Computed values of substitution energy and change in volume per atom for iron-doped crystals

This table records the substitution energy and change in volume per atom calculated for 16 iron-doped crystals. SevenNet was used with SevenNet-0 throughout.

```
crystal      crystal structure                      defect  substitution energy (eV)  change in volume (%)
GaAs                  wurtzite  Fe-doped, cell of 36 atoms                       1.6                −1.882
CsRbSnI6                 F-43m  Fe-doped, cell of 36 atoms                       1.4                −1.790
Al                         fcc  Fe-doped, cell of 36 atoms                      −0.9                −1.669
BaPtSi3                   I4mm  Fe-doped, cell of 25 atoms                       1.5                −1.452
Pt2Si3                P6_3/mmc  Fe-doped, cell of 30 atoms                       0.1                −1.361
Pt                         fcc  Fe-doped, cell of 27 atoms                      −0.1                −1.224
Ti3Al2Mo3C4               P3m1  Fe-doped, cell of 48 atoms                       0.6                −1.006
RuB2                      Pmmn  Fe-doped, cell of 24 atoms                       0.5                −0.851
MnSe                      R-3m  Fe-doped, cell of 28 atoms                       1.3                −0.838
TiRu                 CsCl type  Fe-doped, cell of 32 atoms                       0.8                −0.768
MgTe                  wurtzite  Fe-doped, cell of 48 atoms                       2.4                −0.731
TiNbRu2                Heusler  Fe-doped, cell of 32 atoms                       0.5                −0.711
MnAl2Ni3                P4/mmm  Fe-doped, cell of 24 atoms                       0.3                −0.147
GaInN2                      Cm  Fe-doped, cell of 36 atoms                       1.9                −0.044
Al4Co3Rh                 Im-3m  Fe-doped, cell of 32 atoms                       1.2                 0.058
CoNiB                     Ima2  Fe-doped, cell of 24 atoms                      −0.1                 0.459
```

No crystal in the table had a substitution energy above that of Fe-doped MgTe, which was 2.4 eV, or below that of Fe-doped Al, which was −0.9 eV. The substitution energy and the change in volume per atom appeared unrelated across the table.

All defects were taken as neutral, with energies referred to atoms exchanged with the pure elements.